## Point defects in crystals that contain vanadium: change in volume per atom, maximum atomic spin moment, distance to the site's neighbours and maximum gap near the Fermi level

Each row holds one of 13 point defects in crystals that contain vanadium, together with its change in volume per atom, maximum atomic spin moment, distance to the site's neighbours and maximum gap near the Fermi level. The values come from PBEsol calculations run in the unnamed plane-wave code.

| crystal | crystal structure | defect | change in volume (%) | max. spin moment of an atom (μB) | mean distance to neighbours (Å) | max. gap near the Fermi level (eV) |
|---|---|---|---|---|---|---|
| Na3VO4 | I-42m | Hf-doped, +2.4% biaxial strain in the (001) plane, cell of 32 atoms | 2.84 | 0.169 | 1.9454 | 3.773 |
| Sr3V2O8 | R-3m | Hf-doped, cell of 26 atoms | 3.81 | 0.225 | 1.9129 | 3.260 |
| LaVO4 | I4_1/amd | Ti-doped, cell of 36 atoms | 0.67 | 0.136 | 1.8098 | 2.977 |
| CaV2O6 | C2/m | W-doped, cell of 27 atoms | -0.64 | 0.197 | 1.8612 | 2.881 |
| BiVO4 | I4_1/amd | 12.5% W | 1.43 | 0.403 | 1.7764 | 2.539 |
| LuVO4 | I4_1/a | Ti-doped, cell of 24 atoms | 0.77 | 0.125 | 1.8298 | 2.432 |
| VTlO3 | Pbcm | N-doped, cell of 40 atoms | -0.40 | 0.311 | 1.7372 | 1.495 |
| NaV3O8 | P2_1/m | 8.33% Hf | 2.27 | 0.380 | 2.0180 | 1.465 |
| Ba3V2O8 | R-3m | 12.5% P | 12.81 | 0.409 | 2.2527 | 1.441 |
| V2O5 | Pmmn | P-doped, cell of 28 atoms | 1.47 | 0.881 | 1.5176 | 1.218 |
| NbVO5 | Cc | 3.33% N | 0.31 | 0.489 | 1.8016 | 1.022 |
| ScVO4 | I4_1/a | Mn-doped, cell of 24 atoms | -0.35 | 1.452 | 1.7000 | 0.989 |
| Ta3VO10 | Pm | 10% N | 0.92 | 0.660 | 1.9760 | 0.245 |

Across the table, a smaller maximum gap near the Fermi level is mostly found in crystals whose maximum atomic spin moment is larger. For Hf-doped Sr3V2O8 and Ti-doped LuVO4 the tendency is reversed: maximum atomic spin moment 0.225 μB against 0.125 μB, maximum gap near the Fermi level 3.260 eV against 2.432 eV, so Hf-doped Sr3V2O8 has the larger maximum atomic spin moment but the larger maximum gap near the Fermi level. The largest maximum atomic spin moment in the table belongs to Mn-doped ScVO4, at 1.452 μB, and the smallest to Ti-doped LuVO4, at 0.125 μB.